**Computed distance to the site's neighbours, substitution energy and density of states near the Fermi level for point defects in crystals that contain sulfur**

The distance to the site's neighbours, substitution energy and density of states near the Fermi level of 6 point defects in crystals that contain sulfur are listed in the table below. All values were calculated with r2SCAN in the unnamed code.

| crystal | crystal structure | defect | mean distance to neighbours (Å) | substitution energy (eV) | DOS within 0.4 eV of the Fermi level (states/eV per atom) |
|---|---|---|---|---|---|
| Cu2PS4 | I-42m | Se-doped, cell of 56 atoms | 2.24 | 2.66 | 0.7 |
| V5S4 | I4/m | N-doped, cell of 27 atoms | 2.15 | 1.10 | 0.6 |
| Re3MoTe4S4 | R3m | Al-doped, cell of 48 atoms | 2.39 | 1.22 | 0.3 |
| Cu2GeS3 | Imm2 | In-doped, cell of 30 atoms | 2.48 | -0.90 | 0.2 |
| Cd4TeS3 | R-3m | Ga-doped, cell of 32 atoms | 2.63 | 0.66 | 0.1 |
| CuAsS | Pnma | Te-doped, cell of 24 atoms | 2.55 | 0.81 | 0.1 |

- The highest substitution energy in the table is found for Se-doped Cu2PS4 (2.66 eV), and the lowest substitution energy for In-doped Cu2GeS3 (-0.90 eV).
- In most cases, the substitution energy is higher where the density of states near the Fermi level is higher.
- An exception to this tendency is provided by In-doped Cu2GeS3 and Te-doped CuAsS: In-doped Cu2GeS3 has the higher density of states near the Fermi level of the two (0.2 states/eV per atom against 0.1 states/eV per atom), yet its substitution energy (-0.90 eV) is lower than that of Te-doped CuAsS (0.81 eV).

Neutral defects are assumed throughout, and atoms added or removed are taken from or given to the pure elements.